Calculated elastic constant C13, elastic constant C44 and effective electron mass of crystals that contain bromine

The data set covers 7 crystals that contain bromine. For each of them the elastic constant C13, elastic constant C44 and effective electron mass were calculated in SIESTA with LDA, and the results are listed in the table.

| crystal | C13 (GPa) | C44 (GPa) | electron mass (mₑ) |
|---|---|---|---|
| Zr2BrN2Cl (R3m) | 19.42 | 10.9 | 0.870 |
| Hf2BrN2Cl (R3m) | 19.80 | 11.3 | 0.956 |
| Mg2BrCl3 (P3m1) | 11.21 | 7.8 | 0.331 |
| InSb2BrO4 (P4/mmm) | 45.01 | 33.3 | 0.223 |
| NaLiBr2 (P4/mmm) | 12.78 | 13.5 | 0.315 |
| Mg4AsBr3Cl2 (P-62m) | 13.08 | 13.8 | 0.265 |
| Mg4AsBr5 (P-62m) | 13.49 | 13.4 | 0.240 |

The effective electron mass is largest for Hf2BrN2Cl, with 0.956 mₑ, and smallest for InSb2BrO4, with 0.223 mₑ. The effective electron masses and elastic constants C44 in the table broadly move in opposite directions, so that a crystal with a larger effective electron mass usually has a lower elastic constant C44. Set against Mg2BrCl3, Hf2BrN2Cl breaks the pattern: with 0.956 mₑ its effective electron mass is larger than the 0.331 mₑ of Mg2BrCl3, but with 11.3 GPa its elastic constant C44 is higher than the 7.8 GPa of Mg2BrCl3.

These results do not establish that all of the crystals can be made. Some of them exist only on paper.